**Calculated shear modulus, longitudinal speed of sound, minimum optical phonon frequency and elastic constant C44 of crystals of space group P3m1**

This table contains 10 crystals of space group P3m1. Their shear modulus, longitudinal speed of sound, minimum optical phonon frequency and elastic constant C44 were computed in UPET with PET-OMAD-S.

```
crystal     shear modulus (GPa)  longitudinal speed of sound (km/s)  min. optical phonon at Γ (cm⁻¹)  C44 (GPa)
Al2InBiAs2                   20                               3.799                             32.0         19
CdHg3TeS3                    13                               3.114                             17.0         11
MgPbAs2                      15                               3.288                             40.8         13
ZrNb2CN2                    131                               7.478                            113.8        172
Pb4TeSe2S                    10                               2.704                             23.8          9
MgHgTe2                      11                               2.973                             20.9          9
InBP2                        45                               5.806                             94.9         44
Ga3AsPN                      42                               5.323                             55.0         39
Ge2SnPb                      19                               3.266                             22.8         16
Sc2CS                        17                               6.009                             79.8         14
```

For ZrNb2CN2 a shear modulus of 131 GPa was obtained, the highest in the set, and for Pb4TeSe2S one of 10 GPa, the lowest. Crystals with a higher elastic constant C44 tend to have a higher shear modulus as well.